## How crystals of space group C2/m compare in band gaps

For 11 crystals of space group C2/m, the band gaps were calculated with r2SCAN+D3(BJ) in VASP, and the table gathers the results. The structures themselves come from an earlier relaxation with PBE+D3(BJ). Mean atomic masses are fixed by the formula alone and are not outputs of the calculations.

```
crystal,band gap (eV),mean atomic mass (u)
MgZnH4O4,3.6,15.77
AlCl3,5.8,33.33
LiGaCl4,3.8,36.41
MgHgS10,0.3,45.46
Sb2S3,1.0,67.94
CaCdBr4,3.6,78.68
Sb4Te3S3,0.0,96.60
CdPTe3,0.6,105.24
InTe,0.4,121.21
InSbTe3,0.0,123.88
MgHgTe10,0.0,125.07
```

A higher mean atomic mass generally goes with a smaller band gap here, although individual crystals may not follow it. The rule does not hold for every pair. CaCdBr4 has a higher mean atomic mass than MgHgS10 (78.68 u against 45.46 u), yet a larger band gap (3.6 eV against 0.3 eV). The 5 crystals that contain tellurium have a mean band gap of 0.2 eV, against 3.0 eV for the rest.